For 7 films that contain cadmium, the surface energy and mean nearest-neighbour distance given in the table were obtained from SevenNet-l3i5 calculations performed with SevenNet 0.13.0.

```
crystal        crystal structure    film  surface energy (J/m²)  mean nearest-neighbour distance (Å)
CdPtPb(100)               P4/nmm   9.5 Å                    0.4                               2.7846
Zn2CdS3(100)              Cmc2_1  11.9 Å                    0.4                               2.3487
Zn4CdSe5(100)              I-4m2   8.2 Å                    0.3                               2.4616
CdSO4(100)                Pmn2_1   9.9 Å                    0.3                               1.6182
CaCdS2O8(010)               Amm2   3.5 Å                    0.3                               1.6385
CdSb(010)                   Pbca   8.3 Å                    0.3                               2.8663
Cd5Se4S(100)                Immm   3.9 Å                    0.2                               2.5800
```

Of all entries, CdSb(010) shows the largest mean nearest-neighbour distance, 2.8663 Å, and CdSO4(100) the smallest, 1.6182 Å. The data do not reveal a clear dependence of the mean nearest-neighbour distance on the surface energy.